r2SCAN calculations in VASP supply the band gap and elastic constant C33 for the 6 crystals of space group I-4m2 of this table.

```
crystal    band gap (eV)  C33 (GPa)
LaNbGe2O8           2.85     407.83
AlGa2N3             2.90     288.62
Ga2InP3             1.61     128.26
Al3As2N             0.66     127.45
GaIn2AsP2           0.84     106.71
AlIn2AsP2           1.36     101.53
```

The elastic constant C33 and the band gap mostly rise together across the table. Compared with AlIn2AsP2, Al3As2N has the higher elastic constant C33 (127.45 GPa against 101.53 GPa) and still the smaller band gap (0.66 eV against 1.36 eV). For the 3 crystals that contain arsenic, the mean band gap comes to 0.95 eV. For the others it comes to 2.45 eV. With almost equal elastic constant C33, 128.26 GPa for Ga2InP3 and 127.45 GPa for Al3As2N, the two differ clearly in band gap: 1.61 eV against 0.66 eV. AlGa2N3 has the largest band gap in the table (2.90 eV). The smallest belongs to Al3As2N (0.66 eV). Calculations of this kind do not show whether all of these crystals can be made, and some exist only on paper.